This table gives mean nearest-neighbour distance, Debye temperature and longitudinal speed of sound for 15 crystals of space group Cm that contain tellurium. None of these values are measured. They come from Stillinger-Weber calculations carried out in LAMMPS.

```
crystal	mean nearest-neighbour distance (Å)	elastic Debye temperature (K)	longitudinal speed of sound (km/s)
Cd2Hg3Te4Se	2.733	162.84	3.1
Zn2CdHg3Te6	2.707	165.59	3.1
Cd3Hg2Te4S	2.692	177.79	3.3
Zn3HgTe4	2.657	190.55	3.5
ZnCd2Te3	2.709	197.12	3.6
ZnCdTe2	2.685	198.13	3.6
ZnCd2Hg3Te3S3	2.536	202.51	3.6
Zn2CdTe3	2.664	208.16	3.8
ZnCd5Te3Se3	2.634	223.66	3.8
Cd6TeSe5	2.629	240.64	3.9
Zn2Cd2TeSe3	2.545	252.24	4.2
Zn3Cd5Te2Se2S4	2.477	282.02	4.5
Zn5CdTe2Se3S	2.474	280.18	4.7
Zn4TeSe2S	2.434	297.70	4.9
Zn4TeS3	2.398	322.63	5.4
```

Cd2Hg3Te4Se has the largest mean nearest-neighbour distance in the table (2.733 Å), and Zn4TeS3 the smallest (2.398 Å). Crystals with a higher Debye temperature mostly have a smaller mean nearest-neighbour distance, though this is a tendency and not a strict rule.

The trend does not hold for ZnCd2Te3 and Cd3Hg2Te4S. The Debye temperature is 197.12 K for ZnCd2Te3 and 177.79 K for Cd3Hg2Te4S, while the mean nearest-neighbour distance is 2.709 Å and 2.692 Å respectively, so the mean nearest-neighbour distance of ZnCd2Te3 is larger. The same kind of deviation appears when ZnCdTe2 is compared with Zn3HgTe4. The Debye temperature is higher for ZnCdTe2 than for Zn3HgTe4, at 198.13 K and 190.55 K respectively, whereas the mean nearest-neighbour distance is larger for ZnCdTe2 than for Zn3HgTe4, at 2.685 Å against 2.657 Å.